# Table of maximum atomic spin moment and maximum atomic orbital moment for copper-doped crystals

Calculated values only: maximum atomic spin moment and maximum atomic orbital moment of 9 copper-doped crystals, obtained with VASP 6.6.1 at the PBEsol+SOC level. Before these calculations, all structures had been relaxed using r2SCAN.

| crystal | crystal structure | defect | max. spin moment of an atom (μB) | max. orbital moment of an atom (μB) |
|---|---|---|---|---|
| Mg2AlAgS4 | I-42m | Cu-doped, cell of 40 atoms | 0.290 | 0.071 |
| BN | wurtzite | Cu-doped, cell of 48 atoms | 0.703 | 0.080 |
| MgTa2O6 | P4_2/mnm | Cu-doped, cell of 36 atoms | 0.608 | 0.082 |
| GaN | zinc blende | Cu-doped, cell of 32 atoms | 0.651 | 0.086 |
| MgGeO3 | R-3 | Cu-doped, cell of 40 atoms | 0.615 | 0.089 |
| ZnSiN2 | I-42d | Cu-doped, cell of 40 atoms | 0.456 | 0.098 |
| HfSiO4 | I4_1/amd | Cu-doped, cell of 48 atoms | 0.911 | 0.104 |
| MgMoO4 | C2/m | Cu-doped, cell of 24 atoms | 0.616 | 0.104 |
| ZnMoO4 | P2/c | Cu-doped, cell of 24 atoms | 0.582 | 0.108 |

Plotted against each other, maximum atomic spin moment and maximum atomic orbital moment show no clear pattern for these crystals. At 0.911 μB, the maximum atomic spin moment of Cu-doped HfSiO4 is the largest in the set, while Cu-doped Mg2AlAgS4 sits at the bottom with 0.290 μB. For Cu-doped MgTa2O6 the maximum atomic spin moment is 0.608 μB and for Cu-doped MgMoO4 it is 0.616 μB, nearly equal. The maximum atomic orbital moment, however, is 0.082 μB for Cu-doped MgTa2O6 and 0.104 μB for Cu-doped MgMoO4.